The table summarizes the formation energy, Fermi velocity, maximum atomic spin moment and volume per atom computed for 8 crystals that contain nickel, using the AM05 method as implemented in SIESTA.

```
crystal   structure  formation energy (eV/atom)  mean Fermi velocity (×10⁵ m/s)  max. spin moment of an atom (μB)  volume per atom (Å³)
BeNiO2         P3m1                      -1.575                             1.1                               1.5                 8.412
FeNi2        I4/mmm                      -0.047                             3.5                               2.5                10.582
CoNi      CsCl type                       0.168                             2.1                               1.6                10.582
Ni3Au    Cu3Au type                       0.144                             2.1                               0.5                11.982
Ni2Pt         P-3m1                       0.028                             2.8                               0.7                12.190
NiPt           R-3m                      -0.025                             3.3                               0.7                12.934
Ni2AgRh        P3m1                       0.234                             2.1                               0.8                12.957
NiAu           R-3m                       0.252                             2.9                               0.4                13.888
```

Among the crystals listed, FeNi2 exhibits the largest maximum atomic spin moment, at 2.5 μB, while NiAu exhibits the smallest, at 0.4 μB. A larger maximum atomic spin moment is generally accompanied by a smaller volume per atom, although the trend is not strict. One counterexample is found in Ni2AgRh, whose maximum atomic spin moment is larger than that of Ni3Au (0.8 μB against 0.5 μB) while its volume per atom is larger (12.957 Å³ against 11.982 Å³).